## Crystals that contain oxygen: band gaps

Here we look at 10 crystals that contain oxygen. Their band gaps were calculated in FLEUR with PBE, and the table below shows the results. Only the mean atomic mass stands apart here, as it is obtained from the formula and not from the calculations.

| crystal | structure | mean atomic mass (u) | band gap (eV) |
|---|---|---|---|
| TiVO4 | I-4m2 | 27.13 | 0.0 |
| TiVO4 | Pmmm | 27.13 | 0.0 |
| SiGeO4 | I4_1md | 27.45 | 2.7 |
| Sr2TiNbO6 | P4/mmm | 41.20 | 0.0 |
| SrZrO3 | Imma | 45.37 | 3.6 |
| Hf2TiGeO8 | P1 | 50.46 | 3.0 |
| KBiO3 | R-3 | 59.21 | 1.2 |
| AlFeBi2O6 | R-3 | 59.68 | 0.8 |
| ZnCuPb2O6 | R3 | 63.93 | 0.0 |
| In2CO | R3m | 64.41 | 0.0 |

If you compare the band gap with the mean atomic mass, you will not find a consistent pattern in this table.

Measured band gaps are usually larger than those calculated with PBE.